Crystals of space group P-3m1: elastic constant C33, formation energy and mean nearest-neighbour distance

For 12 crystals of space group P-3m1, I give the elastic constant C33, formation energy and mean nearest-neighbour distance below. These are calculated values, obtained with PET-OMat-S as implemented in UPET 0.3.1. The mean atomic mass needs no calculation. It is fixed by the formula.

```
crystal     C33 (GPa)  formation energy (eV/atom)  mean nearest-neighbour distance (Å)  mean atomic mass (u)
MnCuTe2         68.70                     −0.0905                                 2.80                    93
Sm2TeS2         82.32                     −1.8869                                 2.88                    98
MnWSb2         125.77                      0.3953                                 2.77                   121
CuPdSn2        129.41                     −0.2706                                 2.70                   102
ZnNiGe2        169.18                     −0.1168                                 2.45                    67
In2Pd9Sn       225.46                     −0.4735                                 2.85                   109
Zr4BS2N        287.92                     −1.4624                                 2.43                    57
TiAl2Ru3       328.36                     −0.7138                                 2.61                    68
LaSc2N3        343.58                     −1.6175                                 2.36                    45
AlIn2N3        398.24                     −0.1200                                 2.22                    50
TiNb2CN2       407.16                     −1.0812                                 2.17                    46
ZrHf3Al4N8     693.00                     −1.2081                                 2.14                    53
```

I see a tendency for a higher elastic constant C33 to go with a smaller mean nearest-neighbour distance. It is not without exceptions. Compare In2Pd9Sn with MnWSb2: In2Pd9Sn has the higher elastic constant C33 (225.46 GPa versus 125.77 GPa), but a mean nearest-neighbour distance (2.85 Å) that is larger than that of MnWSb2 (2.77 Å).